I've put the density and minimum direct gap of 6 crystals that contain sulfur into the table below. The figures come from sX-LDA calculations run in VASP 6.6.1.

| crystal | structure | density (g/cm³) | minimum direct gap (eV) |
|---|---|---|---|
| AlS | P6_3/mmc | 2.3 | 2.7 |
| SnS2 | CdI2 type | 4.5 | 2.5 |
| GaS | P6_3/mmc | 4.0 | 2.2 |
| SnS2 | P6_3mc | 4.5 | 2.0 |
| PtS2 | P6_3mc | 7.8 | 1.5 |
| InS | P6_3/mmc | 4.8 | 1.1 |

There is a general tendency for the minimum direct gap to be smaller where the density is higher. There are exceptions, such as SnS2 (CdI2 type) compared with GaS. The density is higher for SnS2 (CdI2 type), at 4.5 g/cm³ rather than 4.0 g/cm³, and yet the minimum direct gap is larger, at 2.5 eV rather than 2.2 eV. Replacing one element by the next one down its group lowers the minimum direct gap at each step: AlS 2.7 eV, GaS 2.2 eV, InS 1.1 eV.